**Density of states near the Fermi level and work function in films that contain gold**

Here we compare 8 films that contain gold. We calculate their density of states near the Fermi level and work function with PBEsol, using GPAW.

| crystal | crystal structure | film | DOS within 0.2 eV of the Fermi level (states/eV per atom) | work function (eV) |
|---|---|---|---|---|
| Ni6Cu2AuSn3(10-10) | P-3m1 | 7.3 Å | 0.707 | 4.723 |
| In4Au(100) | C2/m | 9.2 Å | 0.432 | 4.066 |
| Al3CdAu4(001) | – | 12 Å, Cd at the surface | 0.290 | 3.977 |
| AgAu2Sn3(110) | – | 15 Å, Ag at the surface | 0.450 | 4.197 |
| Ti2AuPt(110) | P4/mmm | 8.0 Å | 1.133 | 4.206 |
| ScAuSi(11-20) | P-6m2 | 4.2 Å | 0.853 | 4.438 |
| Au2PdSn3(110) | – | 15 Å, Pd at the surface | 0.467 | 4.287 |
| TiAu2(001) | I4/mmm | 4.2 Å | 1.258 | 4.995 |

Of all entries, TiAu2(001) shows the largest work function (4.995 eV), while Al3CdAu4(001) shows the smallest work function (3.977 eV). Where the density of states near the Fermi level is higher, the work function tends to be larger too. Compare Ti2AuPt(110) and Ni6Cu2AuSn3(10-10). The density of states near the Fermi level of Ti2AuPt(110) is higher, 1.133 states/eV per atom against 0.707 states/eV per atom, but its work function is smaller: 4.206 eV against 4.723 eV.